**Calculated ionisation energy, band gap and electron affinity of sheets that contain oxygen**

The table lists 9 sheets that contain oxygen with their ionisation energy, band gap and electron affinity. All values were calculated with HSE06@PBE in GPAW 26.7.0. Relaxation of the structures was done earlier, with r2SCAN+rVV10.

```
crystal            form  ionisation energy (eV)  band gap (eV)  electron affinity (eV)
GeO            2 layers                   5.470            2.3                     3.2
CdH2O2         3 layers                   5.563            3.5                     2.0
NbSn2BiO6  single layer                   6.054            3.9                     2.1
SnPbO2     single layer                   5.290            3.4                     1.9
Hg2MoO4    single layer                   7.657            3.5                     4.1
SnPHO3         2 layers                   6.615            4.6                     2.0
HfSnO3         2 layers                   5.483            3.3                     2.2
B2O3           2 layers                   8.697            7.1                     1.6
MgH2O2         4 layers                   5.823            5.0                     0.8
```

The ionisation energy is highest for B2O3 (8.697 eV) and lowest for SnPbO2 (5.290 eV). The ionisation energy and the band gap tend to rise together. A higher ionisation energy usually comes with a larger band gap. An exception to the trend: Hg2MoO4 has a higher ionisation energy than MgH2O2 (7.657 eV against 5.823 eV), but a smaller band gap (3.5 eV against 5.0 eV).